The following table gathers the distance to the site's neighbours, maximum gap near the Fermi level and change in volume per atom of 8 point defects in crystals that contain cadmium. All values come from calculations with r2SCAN, carried out in VASP 6.6.1.

```
crystal   crystal structure                      defect  mean distance to neighbours (Å)  max. gap near the Fermi level (eV)  change in volume (%)
CsCdF3     cubic perovskite  Mg-doped, cell of 35 atoms                            2.044                                 4.4                −3.338
Cr2CdO4              spinel  Ga-doped, cell of 28 atoms                            1.927                                 1.7                −1.723
Zn4CdS5               I-4m2                      25% Li                            2.453                                 2.5                 0.915
ZnCdTe2                P3m1  Cl-doped, cell of 36 atoms                            2.775                                 1.0                −0.151
Cd4Se3S                P3m1  Te-doped, cell of 32 atoms                            2.782                                 1.0                 1.294
MgZnCdO3             P2_1/m  Au-doped, cell of 24 atoms                            2.373                                 0.5                 0.321
CdSb                   Pbca                    12.5% Al                            2.863                                 0.3                −0.709
CdZnS2                P-4m2                      25% In                            2.600                                 1.5                 2.325
```

On the whole, crystals with a larger maximum gap near the Fermi level tend to have a smaller distance to the site's neighbours, although the trend is not without exceptions. The tendency does not hold for CdZnS2 with 25% In and Au-doped MgZnCdO3. With a larger maximum gap near the Fermi level (1.5 eV against 0.5 eV), CdZnS2 with 25% In still has a larger distance to the site's neighbours (2.600 Å against 2.373 Å). The maximum gap near the Fermi level is largest for Mg-doped CsCdF3, where it reaches 4.4 eV, and smallest for CdSb with 12.5% Al, where it comes to 0.3 eV.